**Computed band gap, work function and surface energy in films with (11-20) faces**

I ran r2SCAN calculations in VASP for 13 films with (11-20) faces, and the table gives the resulting band gap, work function and surface energy.

| crystal | crystal structure | film | band gap (eV) | work function (eV) | surface energy (J/m²) |
|---|---|---|---|---|---|
| SnPb2Se3(11-20) | P-3m1 | 6.4 Å | 0.0 | 4.053 | 0.54 |
| MgCdSe2(11-20) | R-3m | 5.9 Å | 0.0 | 4.712 | 0.82 |
| Ag(11-20) | P6_3/mmc | 8.6 Å | 0.0 | 4.131 | 1.01 |
| SrPdP(11-20) | P6_3/mmc | 6.1 Å | 0.0 | 3.236 | 1.13 |
| ThAg2(11-20) | P6/mmm | 7.2 Å | 0.0 | 3.717 | 1.37 |
| Ta2CN(11-20) | P3m1 | 8.1 Å | 0.0 | 4.167 | 1.58 |
| AgRu(11-20) | R-3m | 9.5 Å | 0.0 | 4.301 | 1.62 |
| Al6Ni2CuPt(11-20) | P3m1 | 4.1 Å | 0.0 | 4.688 | 1.63 |
| MoB2(11-20) | P6/mmm | 4.5 Å | 0.0 | 5.218 | 2.32 |
| NiRu(11-20) | R-3m | 7.8 Å | 0.0 | 4.524 | 2.75 |
| TaNbCN(11-20) | P3m1 | 4.5 Å | 0.0 | 4.048 | 3.04 |
| ZrTiC2(11-20) | R-3m | 9.5 Å | 0.0 | 3.373 | 3.43 |
| HfB2(11-20) | P6/mmm | 10.9 Å | 0.0 | 4.470 | 3.81 |

The surface energy ranged from 0.54 J/m² for SnPb2Se3(11-20) up to 3.81 J/m² for HfB2(11-20). Plotting the work function against the surface energy for these crystals gave no clear pattern. I split the table into the 3 crystals that contain carbon and the remainder. The mean surface energy was 2.68 J/m² for the first group and 1.70 J/m² for the second.